# Computed work function, mean nearest-neighbour distance and surface energy for a set of films with (100) faces

Below are 12 films with (100) faces with their work function, mean nearest-neighbour distance and surface energy. Every value comes from a PBE calculation in GPAW 26.7.0.

| crystal | crystal structure | film | work function (eV) | mean nearest-neighbour distance (Å) | surface energy (J/m²) |
|---|---|---|---|---|---|
| MoSiGe(100) | Cmmm | 9.3 Å | 4.249 | 2.5749 | 1.84 |
| RuTe2(100) | Pnnm | 13.4 Å | 4.494 | 2.5976 | 1.27 |
| WMoSi2Ge2(100) | C2/m | 4.0 Å | 4.465 | 2.5463 | 1.68 |
| BaAl4(100) | I4/mmm | 6.9 Å | 3.625 | 2.8758 | 0.81 |
| SrAl4(100) | I4/mmm | 8.9 Å | 3.723 | 2.8147 | 0.79 |
| NiGe(100) | Pnma | 10.8 Å | 4.630 | 2.3726 | 1.72 |
| Nb2W2Mo(100) | C2/m | 13.2 Å | 4.201 | 2.6613 | 3.32 |
| NiRuGe2(100) | P2_1 | 9.5 Å | 4.394 | 2.4313 | 1.40 |
| ZrTiSi2(100) | Pmn2_1 | 5.6 Å | 3.869 | 2.5048 | 1.81 |
| WMo(100) | Cmmm | 9.5 Å | 4.017 | 2.6622 | 3.60 |
| TiCoSi(100) | Pnma | 9.2 Å | 4.811 | 2.3450 | 2.65 |
| ScNbSi2(100) | Pmn2_1 | 7.4 Å | 3.844 | 2.5203 | 1.78 |

TiCoSi(100) has the largest work function in the table, 4.811 eV, and BaAl4(100) has the smallest, at 3.625 eV. In general, the mean nearest-neighbour distance is smaller where the work function is larger, though not in every case.

The tendency does not hold for RuTe2(100) and ZrTiSi2(100). The work function of RuTe2(100) is larger (4.494 eV against 3.869 eV), but its mean nearest-neighbour distance is larger (2.5976 Å against 2.5048 Å). Among the 4 crystals that contain germanium, the mean work function is 4.434 eV. The other crystals give a mean of 4.073 eV.